# Crystals of four elements: formation energy, maximum zone-centre phonon frequency without LO shift and mean nearest-neighbour distance

For 10 crystals of four elements, the formation energy, maximum zone-centre phonon frequency without LO shift and mean nearest-neighbour distance were obtained from PET-MAD-S 1.6 calculations carried out with UPET 0.3.1, and the results are collected in the following table.

```
crystal      structure  formation energy (eV/atom)  max. phonon at Γ, no LO shift (cm⁻¹)  mean nearest-neighbour distance (Å)
ScIn2BN4            Pm                      -0.481                                  1028                                 1.85
Al3In4BN8           Cm                      -0.548                                   977                                 1.88
GaBSbP            P3m1                      -0.106                                   674                                 2.15
Ti2MoCN2          Imm2                      -1.235                                   666                                 2.11
Ga3In2As4N         R3m                      -0.289                                   583                                 2.34
BaGaCuF6          P312                      -2.950                                   531                                 2.02
Cs2TeBrF6        Fm-3m                      -2.247                                   469                                 2.42
Li2AlCuAs2         R3m                      -0.558                                   444                                 2.46
La2AsClF2         P4mm                      -3.180                                   288                                 2.70
Mg2Cd2HgTe5        R3m                      -0.709                                   278                                 2.81
```

The extremes of the maximum zone-centre phonon frequency without LO shift in this set are ScIn2BN4, at 1028 cm⁻¹, and Mg2Cd2HgTe5, at 278 cm⁻¹, the former being the highest and the latter the lowest. A larger mean nearest-neighbour distance is usually accompanied by a lower maximum zone-centre phonon frequency without LO shift in this table. Not every crystal fits. GaBSbP has a larger mean nearest-neighbour distance than BaGaCuF6 (2.15 Å against 2.02 Å), but a higher maximum zone-centre phonon frequency without LO shift (674 cm⁻¹ against 531 cm⁻¹).